Calculations with SevenNet-l3i5, performed in SevenNet 0.13.0, provide the minimum optical phonon frequency and shear modulus of the 16 crystals of space group P3m1 shown below.

| crystal | min. optical phonon at Γ (cm⁻¹) | shear modulus (GPa) |
|---|---|---|
| Ti2VCN2 | 158.1 | 146.6 |
| TaSi2C3 | 45.4 | 76.8 |
| CrMoC | 173.7 | 74.8 |
| Hf3W3Si2C4 | 46.6 | 74.3 |
| VMoC | 173.4 | 72.3 |
| CoCuPt | 74.7 | 68.9 |
| HfTiC2 | 207.3 | 65.9 |
| TiTa2NbCo8 | 64.9 | 58.1 |
| Si5SnPbC5 | 32.8 | 54.3 |
| MnCoMo2Ge2 | 85.2 | 36.2 |
| Si5GeSn2 | 29.5 | 29.6 |
| Si3GeSn2 | 48.9 | 27.4 |
| BeCu3O4 | 29.1 | 25.0 |
| NiAuSn2 | 29.6 | 21.7 |
| Zn4TeSeS2 | 31.0 | 18.3 |
| MgZn2CdTe4 | 27.2 | 14.8 |

In most cases, a crystal with a higher shear modulus than another also has the higher minimum optical phonon frequency of the two. Compared with HfTiC2, TaSi2C3 has a higher shear modulus (76.8 GPa versus 65.9 GPa) but a lower minimum optical phonon frequency (45.4 cm⁻¹ versus 207.3 cm⁻¹), contrary to the general pattern. A further exception is Hf3W3Si2C4, whose shear modulus of 74.3 GPa is higher than the 36.2 GPa of MnCoMo2Ge2, yet whose minimum optical phonon frequency of 46.6 cm⁻¹ is lower than that of MnCoMo2Ge2 (85.2 cm⁻¹). CrMoC and Hf3W3Si2C4 have nearly the same shear modulus (74.8 GPa and 74.3 GPa), but their minimum optical phonon frequency differs clearly: 173.7 cm⁻¹ against 46.6 cm⁻¹.

Such calculations leave open whether all the crystals listed can be made, and some exist only as theoretical structures.